**Calculated density and mean nearest-neighbour distance of crystals of three elements**

Given below are density and mean nearest-neighbour distance of 14 crystals of three elements, as calculated with SevenNet-0+D3(BJ) using SevenNet 0.13.0. The mean atomic mass is not a calculated result. It follows from the formula.

```
crystal,structure,density (g/cm³),mean atomic mass (u),mean nearest-neighbour distance (Å)
WSeS,R3m,8.84,98.29,2.4542
HfSeS,P2_1/m,7.05,96.51,2.5771
GaAlSb2,P-4m2,4.86,85.06,2.6601
In2Pb2O5,Ima2,8.17,80.45,2.1806
In4Se3S3,P2/m,5.49,79.24,2.6139
HfSnO4,Cm,6.90,60.20,1.9962
BaTiS3,P6_3/mmc,4.19,56.28,2.6016
Sr3Ca2O5,C2/m,4.45,42.30,2.4458
WSiO5,I4mm,4.60,41.70,1.7195
YScN2,P4/mmm,5.17,40.47,2.3499
KCuO,I4/mmm,3.42,39.55,2.1157
AlGa5N6,P3m1,5.62,38.30,1.9351
Mg5ZnO6,C2/m,4.16,23.57,2.0999
H8C13O,P2/c,1.49,8.19,1.1722
```

A higher mean atomic mass mostly goes with a larger mean nearest-neighbour distance here. Compare HfSnO4 (mean atomic mass 60.20 u, mean nearest-neighbour distance 1.9962 Å) with YScN2 (mean atomic mass 40.47 u, mean nearest-neighbour distance 2.3499 Å). HfSnO4 has the higher mean atomic mass, yet the smaller mean nearest-neighbour distance. The tendency is also broken by WSeS and In4Se3S3. The mean atomic mass of WSeS is higher than that of In4Se3S3 (98.29 u compared with 79.24 u), yet WSeS shows a smaller mean nearest-neighbour distance (2.4542 Å compared with 2.6139 Å). The mean nearest-neighbour distance ranges from 1.1722 Å for H8C13O to 2.6601 Å for GaAlSb2.